Computed values for elemental crystals: mean nearest-neighbour distance and density

Calculations with PBEsol in Quantum ESPRESSO give the mean nearest-neighbour distance and density of the 10 elemental crystals listed in the table below.

```
crystal  structure  mean nearest-neighbour distance (Å)  density (g/cm³)
W              fcc                               2.8265             19.1
Ta        P4_2/mnm                               2.7021             16.7
Ru            Fmm2                               2.5757             12.5
Ru             bcc                               2.6122             12.2
Cu          P4_132                               2.4123              9.1
Ge          I4/mmm                               2.4462              5.0
Ti            R-3m                               2.8419              4.7
Sr             fcc                               4.1842              2.8
Al          P6/mmm                               2.6872              2.7
Al            Fmmm                               2.6749              2.5
```

Of all the crystals in the table, Sr has the largest mean nearest-neighbour distance, 4.1842 Å, and Cu the smallest, 2.4123 Å. Between the density and the mean nearest-neighbour distance no clear relation can be seen in this table.